What the table holds is the surface energy, work function and mean nearest-neighbour distance of 10 films that contain titanium, and every value comes from an r2SCAN calculation run in VASP.

```
crystal          crystal structure    film  surface energy (J/m²)  work function (eV)  mean nearest-neighbour distance (Å)
ScTi2N3(010)                  Immm   8.6 Å                  1.391               2.443                                2.079
TiVCN(110)                  P4/mmm   4.1 Å                  1.554               3.204                                2.001
TiWO4(100)                  Pmn2_1   7.1 Å                  1.603               3.560                                1.881
TiMoN(110)                  I4_1md   4.4 Å                  2.862               3.613                                1.960
HfTiSi3Ge(100)                  C2   4.3 Å                  1.444               4.126                                2.476
TiTa2C3(001)                  Immm   4.7 Å                  4.081               4.137                                2.164
TiNbAl6(010)                  C2/m   3.8 Å                  2.031               4.258                                2.646
Ti2Ni2SiGe(010)             P2_1/m   3.7 Å                  2.212               4.476                                2.349
TiNiGe(010)                   Pnma   5.6 Å                  2.366               4.617                                2.395
TiIrSi2(010)                Pmc2_1  13.9 Å                  1.627               4.722                                2.396
```

Broadly, crystals with a larger work function also have a larger mean nearest-neighbour distance, though not every pair follows this. Take Ti2Ni2SiGe(010) and HfTiSi3Ge(100), though. The work function of Ti2Ni2SiGe(010) is larger, 4.476 eV to 4.126 eV, but its mean nearest-neighbour distance, at 2.349 Å, is smaller than the 2.476 Å of HfTiSi3Ge(100). Next, TiWO4(100) and ScTi2N3(010) give us one more exception. Even though TiWO4(100) has the larger work function (3.560 eV, compared with 2.443 eV for ScTi2N3(010)), the mean nearest-neighbour distance of TiWO4(100) is smaller, at 1.881 Å against 2.079 Å.